# Calculated mean nearest-neighbour distance, formation energy, density and band gap of crystals of space group R3 that contain germanium

Below are the mean nearest-neighbour distance, formation energy, density and band gap of 8 crystals of space group R3 that contain germanium. All values were calculated with LDA, using CP2K.

| crystal | mean nearest-neighbour distance (Å) | formation energy (eV/atom) | density (g/cm³) | band gap (eV) |
|---|---|---|---|---|
| Co3MoSi3Ge | 2.30 | −0.3536 | 7.6 | 0.00 |
| MgZnGeSnO6 | 1.93 | −2.0578 | 6.1 | 2.51 |
| MgCdGe2O6 | 1.91 | −2.0334 | 6.1 | 2.61 |
| Si3Ge3N8 | 1.75 | −0.9091 | 4.8 | 3.56 |
| Ca3Ga3Ge2SnH3 | 2.07 | −0.5246 | 4.8 | 0.26 |
| ZrSi5Ge2C4 | 1.98 | 0.0606 | 4.3 | 0.58 |
| Si7Ge | 2.34 | 0.1425 | 3.2 | 0.00 |
| Si13Ge | 2.33 | 0.0027 | 2.6 | 0.51 |

The density ranges from 2.6 g/cm³ for Si13Ge to 7.6 g/cm³ for Co3MoSi3Ge. A higher density generally goes with a lower formation energy. Compare Co3MoSi3Ge with Si3Ge3N8: the density is 7.6 g/cm³ and 4.8 g/cm³, so Co3MoSi3Ge has the higher density. The formation energy of Co3MoSi3Ge (−0.3536 eV/atom) is nevertheless higher than that of Si3Ge3N8 (−0.9091 eV/atom).